**Crystals that contain lithium: density and mean nearest-neighbour distance**

I computed density and mean nearest-neighbour distance for 14 crystals that contain lithium with PET-OMat-S+D3(BJ), using UPET. The results are in the table. The mean atomic mass follows from the formula alone.

```
crystal,structure,mean atomic mass (u),density (g/cm³),mean nearest-neighbour distance (Å)
LiHO,P4/nmm,8,1.6,1.29
Li7BiO6,R3,25,4.3,1.91
LiBiTeO6,Imma,49,5.1,2.03
LiMg6GaO8,P4/mmm,22,3.9,2.03
Li3Sb,P6_3/mmc,36,3.2,2.63
Li4BrCl3,C2/m,27,2.6,2.51
LiMgN,P4_2/mmc,15,2.5,2.14
Na5LiSb2,P4/mmm,46,3.2,3.14
NaLi5Sb2,P3m1,38,3.2,2.71
LiICl2,R-3m,51,2.7,2.32
LiVPO5,C2/m,21,2.7,1.66
SrLiTiH6,F-43m,16,2.3,1.96
LiAlTe2,I-42d,72,4.2,2.64
LiScTeSe,R3m,65,3.9,2.61
```

Where the mean atomic mass is higher, the mean nearest-neighbour distance is mostly larger as well. One exception: Li7BiO6 has a higher mean atomic mass than LiMgN, 25 u against 15 u, but its mean nearest-neighbour distance is smaller, 1.91 Å against 2.14 Å. The mean nearest-neighbour distance is largest for Na5LiSb2, with 3.14 Å, and smallest for LiHO, with 1.29 Å. Some of these crystals exist only on paper. Whether all of them can be made is not something these calculations show.